The table below gives the minimum direct gaps of 9 crystals that contain indium, calculated with r2SCAN+D3(BJ) in the unnamed code. The crystal structures had been relaxed beforehand with PBE. The mean atomic mass follows from the formula alone and was not calculated. The calculations do not establish that all of these crystals can be made. Some of them have so far been described only on paper.

```
crystal        structure  mean atomic mass (u)  minimum direct gap (eV)
Ga3InAs4              Cm                    78                    0.192
AlGa2In3As3P3       P31m                    69                    0.329
AlIn5N6               Cm                    57                    0.333
GaIn2N3               Cm                    57                    0.380
In2O3               C2/m                    56                    1.290
AlGaIn2N4           P3m1                    48                    0.881
Ga3InN4               Cm                    48                    1.207
ScInN2                C2                    47                    2.244
Sc2AlInN4             Cm                    36                    1.963
```

There is a general tendency for the mean atomic mass to be lower where the minimum direct gap is larger. An exception can be seen in In2O3, whose minimum direct gap (1.290 eV) is larger than that of AlGaIn2N4 (0.881 eV), while its mean atomic mass (56 u) is higher than that of AlGaIn2N4 (48 u). Taking separately the 5 crystals that contain gallium, I find a mean minimum direct gap of 0.598 eV, compared with 1.458 eV for the other crystals.